Results for crystals that contain indium: formation energy, effective electron mass and minimum direct gap

I ran PBE calculations in VASP for 10 crystals that contain indium, and the table gives their formation energy, effective electron mass and minimum direct gap. The calculations here do not establish that each crystal can be made. A few of them exist only on paper.

```json
[
  {"crystal": "Al5InN6", "structure": "R3", "formation energy (eV/atom)": -1.1233, "electron mass (mₑ)": 0.3, "minimum direct gap (eV)": 2.829},
  {"crystal": "Al2InN3", "structure": "P-3m1", "formation energy (eV/atom)": -0.5814, "electron mass (mₑ)": 0.4, "minimum direct gap (eV)": 2.661},
  {"crystal": "In2SiGeO7", "structure": "Cm", "formation energy (eV/atom)": -1.9315, "electron mass (mₑ)": 0.3, "minimum direct gap (eV)": 2.240},
  {"crystal": "In2SiO5", "structure": "Pnma", "formation energy (eV/atom)": -1.9950, "electron mass (mₑ)": 0.3, "minimum direct gap (eV)": 2.099},
  {"crystal": "InAlN2", "structure": "Pna2_1", "formation energy (eV/atom)": -0.6434, "electron mass (mₑ)": 0.2, "minimum direct gap (eV)": 1.516},
  {"crystal": "ScAl2In2N5", "structure": "R3m", "formation energy (eV/atom)": -0.7271, "electron mass (mₑ)": 0.2, "minimum direct gap (eV)": 1.051},
  {"crystal": "Y2ScInN4", "structure": "I-4m2", "formation energy (eV/atom)": -1.2151, "electron mass (mₑ)": 0.3, "minimum direct gap (eV)": 0.835},
  {"crystal": "AlGa3In4N8", "structure": "P-4", "formation energy (eV/atom)": -0.2554, "electron mass (mₑ)": 0.1, "minimum direct gap (eV)": 0.482},
  {"crystal": "Al2In2SbAs2P", "structure": "Pmm2", "formation energy (eV/atom)": -0.2861, "electron mass (mₑ)": 0.1, "minimum direct gap (eV)": 0.391},
  {"crystal": "MgHfIn2O6", "structure": "P-6m2", "formation energy (eV/atom)": -2.1755, "electron mass (mₑ)": 0.7, "minimum direct gap (eV)": 0.359}
]
```

Crystals with a higher formation energy mostly have a smaller effective electron mass. The tendency does not hold for Al2InN3 and Al5InN6. With -0.5814 eV/atom against -1.1233 eV/atom, Al2InN3 has the higher formation energy, but its effective electron mass, 0.4 mₑ, is larger than that of Al5InN6, 0.3 mₑ. Averaged over the 3 crystals that contain oxygen, the formation energy is -2.0340 eV/atom. For the rest it is -0.6903 eV/atom.